## Computed minimum direct gaps of crystals of space group Cm

Using VASP with r2SCAN+D3(BJ), the minimum direct gaps were calculated for 9 crystals of space group Cm, and the table below presents them side by side. It should be kept in mind that the geometries come from a prior relaxation with r2SCAN. Unlike the other columns, the mean atomic mass is not computed from the calculations. It is fixed by the formula alone.

| crystal | mean atomic mass (u) | minimum direct gap (eV) |
|---|---|---|
| Al2AsP | 39.96 | 2.159 |
| Al6As5P | 47.29 | 2.163 |
| In6As5P | 91.21 | 0.218 |
| Ga6As5P | 68.66 | 1.135 |
| AlIn5P6 | 65.58 | 1.390 |
| Ga6SbAs2P3 | 65.24 | 0.767 |
| Al3GaIn2As3P3 | 58.17 | 1.800 |
| Al4Ga2Sb5As | 77.59 | 0.834 |
| Al6SbAs2P3 | 43.87 | 1.138 |

As a tendency, the crystals whose mean atomic mass is higher show a smaller minimum direct gap, even if a few do not fit. Ga6As5P and Ga6SbAs2P3 run against this tendency. Ga6As5P has the higher mean atomic mass (68.66 u against 65.24 u), while its minimum direct gap of 1.135 eV is larger than the 0.767 eV of Ga6SbAs2P3.

Likewise, Al3GaIn2As3P3 has a higher mean atomic mass than Al6SbAs2P3, at 58.17 u compared with 43.87 u, and yet the minimum direct gap of Al3GaIn2As3P3 (1.800 eV) is larger than that of Al6SbAs2P3 (1.138 eV). Going down a group for one element while keeping the rest fixed, as in Al6As5P 2.163 eV, Ga6As5P 1.135 eV, In6As5P 0.218 eV, the minimum direct gap decreases steadily. Of all the crystals in the table, Al6As5P has the largest minimum direct gap, at 2.163 eV, whereas In6As5P has the smallest minimum direct gap, at 0.218 eV. A mean minimum direct gap of 1.581 eV is found for the 6 crystals that contain aluminium, against 0.707 eV for all the rest.